Table of mean nearest-neighbour distance and surface energy: films with (110) faces

This page collects calculated values of mean nearest-neighbour distance and surface energy for 8 films with (110) faces. All calculations were carried out in UPET with PET-OMat-S.

| crystal | crystal structure | film | mean nearest-neighbour distance (Å) | surface energy (J/m²) |
|---|---|---|---|---|
| Cs2Te3(110) | Cmc2_1 | 13.7 Å | 3.218 | 0.1 |
| BaS(110) | rock salt | 15.7 Å | 3.135 | 0.6 |
| SrHf5(110) | P2/m | 11.1 Å | 2.959 | 1.1 |
| Zr2ZnPd(110) | P4/mmm | 7.1 Å | 2.828 | 1.4 |
| CoNiPdPt(110) | P4mm | 5.6 Å | 2.588 | 2.0 |
| HfTiN2(110) | P4/mmm | 6.6 Å | 2.155 | 1.1 |
| FeCo3B2(110) | Fmm2 | 5.5 Å | 2.032 | 2.6 |
| LiSi2N3(110) | Cmc2_1 | 9.1 Å | 1.749 | 1.6 |

The highest surface energy in the table belongs to FeCo3B2(110) (2.6 J/m²), and the lowest to Cs2Te3(110) (0.1 J/m²). There is a general tendency for the surface energy to decrease as the mean nearest-neighbour distance increases, with some departures from it. Zr2ZnPd(110) and HfTiN2(110) run counter to this tendency. Zr2ZnPd(110) has the larger mean nearest-neighbour distance of the two, 2.828 Å against 2.155 Å, but a higher surface energy, 1.4 J/m² against 1.1 J/m².